Calculations with PET-OMat-S in UPET 0.3.1 were performed for 9 crystals of space group C222 that contain oxygen, and the resulting lattice parameter b, density and lattice parameter a are collected in the table below.

```
crystal    b (Å)  density (g/cm³)  a (Å)
TiSi2O6    9.505              2.3  5.177
ZrSi2O6    9.991              2.6  5.185
Si2SnO6    9.591              3.0  5.239
HfSi2O6    9.908              3.5  5.203
TiSi3O8    8.861              3.8  5.078
ZrTiV2O8   9.997              4.1  5.428
Hf2GeO6   10.095              4.4  6.064
HfTi3O8    9.974              5.0  5.445
HfVIr2O8   9.861              8.2  5.533
```

The lattice parameter a ranges from 5.078 Å for TiSi3O8 to 6.064 Å for Hf2GeO6. Crystals with a higher density mostly have a larger lattice parameter a as well. TiSi3O8 and ZrSi2O6 run against this tendency. Although TiSi3O8 has the higher density (3.8 g/cm³, compared with 2.6 g/cm³ for ZrSi2O6), its lattice parameter a of 5.078 Å is smaller than the 5.185 Å of ZrSi2O6. Along TiSi2O6 5.177 Å, ZrSi2O6 5.185 Å, HfSi2O6 5.203 Å, where only one element moves down its group, each step is accompanied by a rise in the lattice parameter a.